We calculated the defect formation energy and maximum gap near the Fermi level of 10 lithium vacancies with PBEsol, using VASP, and collected the results in the table below.

```
crystal      crystal structure                                                                 defect  defect formation energy (eV)  max. gap near the Fermi level (eV)
LiIn2CuTe4                 I-4    Li vacancy, +2% biaxial strain in the (001) plane, cell of 31 atoms                           2.1                               0.537
Li2SnN2                  P-3m1                                           Li vacancy, cell of 44 atoms                           2.3                               2.060
LiAg3O2                   Ibam                                           Li vacancy, cell of 23 atoms                           3.5                               0.951
Li2O              antifluorite                                           Li vacancy, cell of 47 atoms                           3.6                               5.041
Na3Li3CdBr8               C2/m                             Li vacancy (site 2 of 2), cell of 29 atoms                           4.0                               3.283
LiC                       Immm  Li vacancy, −1.2% biaxial strain in the (001) plane, cell of 31 atoms                           4.3                               3.219
LiCl                      Immm    Li vacancy, −2% biaxial strain in the (110) plane, cell of 31 atoms                           4.8                               6.445
Li6SbAsO8                   P2                             Li vacancy (site 4 of 6), cell of 31 atoms                           4.9                               3.045
NaLiTaNbO6                  R3                                           Li vacancy, cell of 39 atoms                           5.5                               4.178
LiNbF6                     R-3                                           Li vacancy, cell of 31 atoms                           8.0                               5.289
```

The data showed a general tendency for the maximum gap near the Fermi level to be larger where the defect formation energy was higher. Against this tendency, the defect formation energy of the Li vacancy in Li6SbAsO8 (4.9 eV) exceeded that of the Li vacancy in Li2O (3.6 eV), while the maximum gap near the Fermi level of the Li vacancy in Li6SbAsO8, at 3.045 eV, was smaller than that of the Li vacancy in Li2O, at 5.041 eV. All defects were neutral. Defect energies were calculated with the pure elements as the source and sink of exchanged atoms.